Here we compare 15 crystals that contain chlorine. For each, the table gives the minimum optical phonon frequency, maximum zone-centre phonon frequency without LO shift and mean nearest-neighbour distance. These were calculated with MACE-MPA-0+D3(BJ), using MACE 0.3.16.

| crystal | structure | min. optical phonon at Γ (cm⁻¹) | max. phonon at Γ, no LO shift (cm⁻¹) | mean nearest-neighbour distance (Å) |
|---|---|---|---|---|
| BeCl2 | Ibam | 63.3 | 665.9 | 2.027 |
| Bi4PClO4 | C2/m | -34.2 | 507.1 | 2.394 |
| Zn2PCl | P3m1 | -55.6 | 365.1 | 2.341 |
| MnZnPCl | R3m | 68.7 | 351.8 | 2.363 |
| TiNiCl6 | R3 | 95.2 | 316.6 | 2.355 |
| MgZnCl4 | C2/m | 89.6 | 307.4 | 2.481 |
| CuBiTeCl2 | Cmcm | -91.3 | 286.6 | 2.751 |
| NiCl2 | R-3m | 155.5 | 254.5 | 2.385 |
| ZnCd3Cl8 | C2/m | 36.0 | 241.5 | 2.579 |
| CuAgCl2 | P4/mmm | -42.4 | 236.8 | 2.654 |
| BiSbI3Cl3 | P3 | 40.7 | 230.5 | 2.762 |
| SrCaPCl | P4/mmm | 87.9 | 229.4 | 2.873 |
| BiTeCl | P6_3mc | 24.1 | 214.8 | 2.986 |
| CuBiAsCl | R3m | 17.9 | 208.3 | 2.443 |
| Bi4AsTe4Cl | C2/m | 30.8 | 145.4 | 3.054 |

Look at the maximum zone-centre phonon frequency without LO shift and the mean nearest-neighbour distance side by side. Where the maximum zone-centre phonon frequency without LO shift is higher, the mean nearest-neighbour distance is mostly smaller. An exception appears with CuBiTeCl2 and CuBiAsCl. Of the two, CuBiTeCl2 has the higher maximum zone-centre phonon frequency without LO shift: 286.6 cm⁻¹ versus 208.3 cm⁻¹. Its mean nearest-neighbour distance, however, is larger: 2.751 Å versus 2.443 Å. The largest mean nearest-neighbour distance in the table is that of Bi4AsTe4Cl. The smallest is that of BeCl2. Negative values in the phonon table are not physical frequencies. They represent imaginary frequencies. An imaginary frequency tells us that the structure cannot remain stable as it is. Calculations of this kind do not show whether all of these crystals can be made. Some of them exist only on paper.